Table of densities of states near the Fermi level for crystals of two elements

We computed the densities of states near the Fermi level of 15 crystals of two elements at the PBEsol level in Elk, and the table gathers the values. All structures were taken from an earlier relaxation with r2SCAN. The mean atomic mass is not produced by the calculations but is fixed by the formula.

```
crystal,structure,DOS within 0.2 eV of the Fermi level (states/eV per atom),mean atomic mass (u)
TaN,WC type,0.035,97.48
GeSn,wurtzite,0.046,95.67
NiHg4,Im-3m,0.242,172.21
TaN,NiAs type,0.256,97.48
PtGe2,Pnnm,0.374,113.45
GeSn,Amm2,0.395,95.67
TlBi2,P6/mmm,0.486,207.45
TlSb2,P6/mmm,0.509,149.30
TaSi,I-4m2,0.512,104.52
LaRh2,cubic Laves,0.515,114.91
LaHg2,P6/mmm,0.802,180.03
Nb3W2,Fmmm,0.824,129.28
Nb5Mo3,P4/mmm,0.827,94.05
Nb3Mo,Cmcm,1.041,93.67
V3Mo,Cmcm,1.342,62.19
```

Of all the entries, V3Mo reaches the highest density of states near the Fermi level (1.342 states/eV per atom), while TaN (WC type) has the lowest density of states near the Fermi level (0.035 states/eV per atom). The density of states near the Fermi level and the mean atomic mass do not appear to be related in any systematic way here. The 3 crystals that contain molybdenum have a mean density of states near the Fermi level of 1.070 states/eV per atom, compared with 0.416 states/eV per atom for the rest.